## A table of densities of states near the Fermi level for crystals of space group C2/m

To get a feel for how such data can be read, we start from a table of 10 crystals of space group C2/m. Their densities of states near the Fermi level were calculated with WC in FLEUR. For these calculations we started from crystal structures that had been relaxed with r2SCAN. The mean atomic mass is listed only for comparison, since it can be found from the formula without any calculation.

| crystal | DOS within 0.2 eV of the Fermi level (states/eV per atom) | mean atomic mass (u) |
|---|---|---|
| Al4CuRu | 0.22 | 45 |
| NbMoSi4 | 0.28 | 50 |
| NiCu5 | 0.42 | 63 |
| HfTiN2 | 0.33 | 64 |
| W2MoSi6 | 0.08 | 70 |
| ZrHfN2 | 0.26 | 74 |
| TiTa2W2C5 | 0.34 | 84 |
| NiRuMo | 1.06 | 85 |
| Hf4ZnPt | 0.64 | 162 |
| Ir5Ru | 0.86 | 177 |

Reading down the column, we find that the density of states near the Fermi level is highest for NiRuMo, at 1.06 states/eV per atom, and lowest for W2MoSi6, at 0.08 states/eV per atom. The mean atomic mass and the density of states near the Fermi level generally go up together here: where the mean atomic mass is higher, the density of states near the Fermi level is usually higher too. We should not expect the rule to hold for every pair. For W2MoSi6 and NbMoSi4, the mean atomic mass values are 70 u and 50 u, so W2MoSi6 has the higher one, but the density of states near the Fermi level values are 0.08 states/eV per atom and 0.28 states/eV per atom, and the density of states near the Fermi level of W2MoSi6 is lower. If we separate the crystals that contain ruthenium from the others, we find a mean density of states near the Fermi level of 0.71 states/eV per atom for these 3 and 0.34 states/eV per atom for the remaining ones. The mean atomic mass of TiTa2W2C5 (84 u) is almost equal to that of NiRuMo (85 u), and yet their values of density of states near the Fermi level are clearly apart: 0.34 states/eV per atom for TiTa2W2C5 and 1.06 states/eV per atom for NiRuMo.